Here we give the formation energy and band gap for 9 crystals of space group C2 that contain sulfur. These are calculated values, obtained with PBE in VASP.

```
crystal      formation energy (eV/atom)  band gap (eV)
Ti3Sn3S2O2                        −1.02           0.00
KMnP2S7                           −0.51           0.00
CoCu2SnS4                         −0.32           0.19
Sc4SeS2O3                         −2.44           1.08
KCrP2S7                           −0.56           1.21
AlInHgSe2S2                       −0.60           1.28
Ge4Se5S3                          −0.27           1.80
KInP2S7                           −0.52           1.99
Si2SeS3                           −0.57           2.87
```

Knowing the formation energy of a crystal in this set tells us little about its band gap. For the other crystals the mean band gap is 0.68 eV, whereas the 4 crystals that contain selenium average 1.76 eV. KCrP2S7 and Si2SeS3 have nearly the same formation energy (−0.56 eV/atom and −0.57 eV/atom), but their band gap differs clearly: 1.21 eV against 2.87 eV.

Band gaps calculated with PBE are usually smaller than measured ones. It should be kept in mind that such calculations cannot tell us whether every one of these crystals can actually be made. Some are known only on paper.